### Computed outward shift of the neighbours, maximum shift of a host atom and defect formation energy for germanium vacancies

The table lists the outward shift of the neighbours, maximum shift of a host atom and defect formation energy of 11 germanium vacancies, calculated with PET-OMAD-S in UPET.

| crystal | crystal structure | defect | mean outward shift of neighbours (Å) | max. shift of a host atom (Å) | defect formation energy (eV) |
|---|---|---|---|---|---|
| LaCu2Ge2 | I4/mmm | Ge vacancy, cell of 24 atoms | −0.111 | 0.152 | 1.7 |
| Si7Ge | I-42m | Ge vacancy, cell of 31 atoms | −0.244 | 0.255 | 3.4 |
| Si3Ge3SnC | P3m1 | Ge vacancy (site 2 of 3), cell of 31 atoms | −0.277 | 0.282 | 2.9 |
| Si4Ge3Sn | P3m1 | Ge vacancy (next to 4 Si), cell of 31 atoms | −0.193 | 0.320 | 3.4 |
| SrPd2Ge2 | I4/mmm | Ge vacancy, cell of 24 atoms | 0.278 | 0.337 | 2.0 |
| In2GeTe4 | – | Ge vacancy, sheet, cell of 27 atoms | −0.103 | 0.389 | 1.0 |
| SiGe7 | Cm | Ge vacancy (site 6 of 7), cell of 31 atoms | −0.290 | 0.400 | 2.3 |
| SiGe2C | P3m1 | Ge vacancy (next to 3 Ge and 1 Si), cell of 31 atoms | −0.415 | 0.435 | −0.6 |
| Si3GeSnC3 | P3m1 | Ge vacancy, cell of 31 atoms | −0.400 | 0.444 | −0.8 |
| GeSn2C | R3m | Ge vacancy, cell of 27 atoms | −0.357 | 0.450 | −0.4 |
| Si3Ge2Sn | Imm2 | Ge vacancy (next to 4 Si), cell of 29 atoms | −0.639 | 2.395 | 1.0 |

The 4 crystals that contain carbon have a mean defect formation energy of 0.3 eV, compared with 2.1 eV for the rest. The table shows defect formation energy and maximum shift of a host atom moving in opposite directions: where the defect formation energy is higher, the maximum shift of a host atom is mostly smaller. The tendency does not hold for the Ge vacancy in Si4Ge3Sn and the Ge vacancy in LaCu2Ge2. Although the Ge vacancy in Si4Ge3Sn has a higher defect formation energy (3.4 eV, against 1.7 eV for the Ge vacancy in LaCu2Ge2), its maximum shift of a host atom of 0.320 Å is larger than the 0.152 Å of the Ge vacancy in LaCu2Ge2.